Crystals of space group Amm2: mean nearest-neighbour distance and density of states near the Fermi level

The mean nearest-neighbour distance and density of states near the Fermi level of 11 crystals of space group Amm2 were computed at the PBEsol level with VASP. The table below collects the results. The mean atomic mass required no calculation. It was determined from the formula of each crystal.

| crystal | mean atomic mass (u) | mean nearest-neighbour distance (Å) | DOS within 0.2 eV of the Fermi level (states/eV per atom) |
|---|---|---|---|
| WGeO5 | 48.1 | 1.86 | 0.1 |
| Ge7C | 65.1 | 2.23 | 0.1 |
| BaCaNb2O6 | 45.9 | 2.13 | 0.3 |
| ScTiBi2O6 | 60.7 | 1.98 | 0.3 |
| Mg2Bi | 85.9 | 3.13 | 0.4 |
| Y2GaRe4GeC2 | 108.9 | 2.21 | 0.4 |
| TiNbAl3NiRu4 | 68.5 | 2.55 | 0.4 |
| La2Ag3Pt3 | 148.3 | 2.84 | 0.5 |
| CdCoB2 | 48.2 | 2.01 | 0.5 |
| CrWB2 | 64.4 | 2.02 | 0.6 |
| La2Mg3Cd5 | 91.3 | 2.89 | 0.7 |

- The largest mean nearest-neighbour distance was found for Mg2Bi, at 3.13 Å. The smallest mean nearest-neighbour distance belonged to WGeO5, at 1.86 Å.
- As a tendency, the mean atomic mass was higher for crystals with a larger mean nearest-neighbour distance.
- One exception was BaCaNb2O6: its mean nearest-neighbour distance was larger than that of ScTiBi2O6 (2.13 Å against 1.98 Å), yet its mean atomic mass was lower (45.9 u against 60.7 u).
- A further case was recorded for Mg2Bi and Y2GaRe4GeC2: although the mean nearest-neighbour distance of Mg2Bi (3.13 Å) was larger than that of Y2GaRe4GeC2 (2.21 Å), the mean atomic mass of Mg2Bi (85.9 u) was lower than that of Y2GaRe4GeC2 (108.9 u).
- A similar mean nearest-neighbour distance did not mean a similar mean atomic mass: Ge7C and Y2GaRe4GeC2 had 2.23 Å and 2.21 Å, yet 65.1 u and 108.9 u.